## Computed density, density of states near the Fermi level and volume per atom across crystals that contain cobalt

We report the density, density of states near the Fermi level and volume per atom of 13 crystals that contain cobalt, calculated at the PBEsol level with VASP 6.6.1. We list the mean atomic mass for reference. It follows from the formula.

```json
[
  {"crystal": "Co5Ir3", "structure": "Cmm2", "mean atomic mass (u)": 108.9, "density (g/cm³)": 15.3, "DOS within 0.2 eV of the Fermi level (states/eV per atom)": 1.42, "volume per atom (Å³)": 11.837},
  {"crystal": "Co2NiRh", "structure": "P4/mmm", "mean atomic mass (u)": 69.9, "density (g/cm³)": 10.2, "DOS within 0.2 eV of the Fermi level (states/eV per atom)": 1.38, "volume per atom (Å³)": 11.348},
  {"crystal": "Ti3Co", "structure": "P4/mmm", "mean atomic mass (u)": 50.6, "density (g/cm³)": 5.8, "DOS within 0.2 eV of the Fermi level (states/eV per atom)": 1.21, "volume per atom (Å³)": 14.407},
  {"crystal": "TiCo", "structure": "P4/nmm", "mean atomic mass (u)": 53.4, "density (g/cm³)": 6.8, "DOS within 0.2 eV of the Fermi level (states/eV per atom)": 1.17, "volume per atom (Å³)": 12.974},
  {"crystal": "Hf2Co", "structure": "antifluorite", "mean atomic mass (u)": 138.6, "density (g/cm³)": 12.2, "DOS within 0.2 eV of the Fermi level (states/eV per atom)": 0.87, "volume per atom (Å³)": 18.804},
  {"crystal": "VCo3", "structure": "Cu3Au type", "mean atomic mass (u)": 56.9, "density (g/cm³)": 9.1, "DOS within 0.2 eV of the Fermi level (states/eV per atom)": 0.87, "volume per atom (Å³)": 10.385},
  {"crystal": "FeCoNi2", "structure": "Pmmm", "mean atomic mass (u)": 58.0, "density (g/cm³)": 9.1, "DOS within 0.2 eV of the Fermi level (states/eV per atom)": 0.86, "volume per atom (Å³)": 10.588},
  {"crystal": "TaCoNi3Ge", "structure": "P3m1", "mean atomic mass (u)": 81.4, "density (g/cm³)": 11.3, "DOS within 0.2 eV of the Fermi level (states/eV per atom)": 0.73, "volume per atom (Å³)": 11.959},
  {"crystal": "Al5CoNi", "structure": "Cm", "mean atomic mass (u)": 36.1, "density (g/cm³)": 4.4, "DOS within 0.2 eV of the Fermi level (states/eV per atom)": 0.52, "volume per atom (Å³)": 13.617},
  {"crystal": "SrCo2Ge2", "structure": "I4/mmm", "mean atomic mass (u)": 70.1, "density (g/cm³)": 6.9, "DOS within 0.2 eV of the Fermi level (states/eV per atom)": 0.47, "volume per atom (Å³)": 16.931},
  {"crystal": "Al2CoCu2", "structure": "Imm2", "mean atomic mass (u)": 48.0, "density (g/cm³)": 6.5, "DOS within 0.2 eV of the Fermi level (states/eV per atom)": 0.44, "volume per atom (Å³)": 12.309},
  {"crystal": "Al6CoPt", "structure": "P-6m2", "mean atomic mass (u)": 52.0, "density (g/cm³)": 5.8, "DOS within 0.2 eV of the Fermi level (states/eV per atom)": 0.36, "volume per atom (Å³)": 14.776},
  {"crystal": "Al4CoRh2Ru", "structure": "P4mm", "mean atomic mass (u)": 59.2, "density (g/cm³)": 7.7, "DOS within 0.2 eV of the Fermi level (states/eV per atom)": 0.30, "volume per atom (Å³)": 12.697}
]
```

The density is highest for Co5Ir3 (15.3 g/cm³) and lowest for Al5CoNi (4.4 g/cm³). The density and the mean atomic mass broadly rise together: where the density is higher, the mean atomic mass is mostly higher. Compare VCo3 and SrCo2Ge2: the density is higher for VCo3 (9.1 g/cm³ against 6.9 g/cm³), while the mean atomic mass of VCo3 is lower (56.9 u against 70.1 u). SrCo2Ge2 has heavier atoms than VCo3, yet it is less dense. The reason is the volume per atom, 16.931 Å³ for SrCo2Ge2 against 10.385 Å³ for VCo3. For the 4 crystals that contain aluminium, the density averages 6.1 g/cm³. The other crystals average 9.6 g/cm³.